### Calculated substitution energy, distance to the site's neighbours and change in volume per atom of point defects in crystals that contain silver

This table collects calculated substitution energy, distance to the site's neighbours and change in volume per atom for 6 point defects in crystals that contain silver. The calculations were carried out in CP2K 2026.2 with LDA.

```
crystal,crystal structure,defect,substitution energy (eV),mean distance to neighbours (Å),change in volume (%)
AlAgTe2,I-42d,"Ga-doped, cell of 32 atoms",0.397,2.622,0.02
AlAgSeS,R3m,"As-doped, +3% biaxial strain in the (0001) plane, cell of 28 atoms",0.852,2.520,0.34
GaAgTe2,I-42d,"Ge-doped, cell of 32 atoms",1.328,2.719,0.89
CuAgHgGeTe4,I-4,"Sb-doped, cell of 32 atoms",0.631,2.847,1.84
In3AgP2Se2,P-4m2,"Te-doped, cell of 32 atoms",0.592,2.838,2.85
Ag2BrCl,R-3m,"Pb-doped, cell of 28 atoms",0.071,2.929,3.08
```

Of the crystals in the table, Pb-doped Ag2BrCl has the largest change in volume per atom (3.08 %) and Ga-doped AlAgTe2 has the smallest change in volume per atom (0.02 %). Crystals whose distance to the site's neighbours is larger mostly turn out to have a larger change in volume per atom as well. One exception concerns Ga-doped AlAgTe2 and As-doped AlAgSeS. The distance to the site's neighbours is larger for Ga-doped AlAgTe2 (2.622 Å) than for As-doped AlAgSeS (2.520 Å), while the change in volume per atom of Ga-doped AlAgTe2, at 0.02 %, is smaller than that of As-doped AlAgSeS, at 0.34 %. If the table is split into the 3 crystals that contain tellurium and the remainder, the mean change in volume per atom is 0.92 % for the first group and 2.09 % for the second. The defects are neutral, and their energies are given for atoms exchanged with the pure elements.